**Crystals of space group F-43m and their mean nearest-neighbour distance and density**

Below are 9 crystals of space group F-43m. Their mean nearest-neighbour distance and density were calculated with PBE. The program was GPAW 26.7.0.

| crystal | mean nearest-neighbour distance (Å) | density (g/cm³) |
|---|---|---|
| SrMgAgN | 2.9449 | 4.94 |
| LuInCuAu | 2.9308 | 11.79 |
| SnTeS | 2.7413 | 5.21 |
| Ta4AlTe8 | 2.7022 | 8.34 |
| Nb4AlTe8 | 2.6999 | 6.64 |
| CsKTaCl6 | 2.6961 | 3.41 |
| V4AlTe8 | 2.6389 | 6.21 |
| YHfNi4 | 2.6298 | 9.50 |
| Cr4FeCuS8 | 2.3085 | 4.01 |

In this table the mean nearest-neighbour distance and the density show no clear relation. Ta4AlTe8 and CsKTaCl6 have nearly the same mean nearest-neighbour distance: 2.7022 Å and 2.6961 Å. Their densities differ clearly: 8.34 g/cm³ and 3.41 g/cm³. The largest mean nearest-neighbour distance in the table belongs to SrMgAgN, at 2.9449 Å. The smallest belongs to Cr4FeCuS8, at 2.3085 Å. The series V4AlTe8 2.6389 Å, Nb4AlTe8 2.6999 Å, Ta4AlTe8 2.7022 Å replaces one element by the next one down the group. Each step raises the mean nearest-neighbour distance. With PBE, calculated volumes usually come out slightly above measured values. As a result, densities come out slightly low.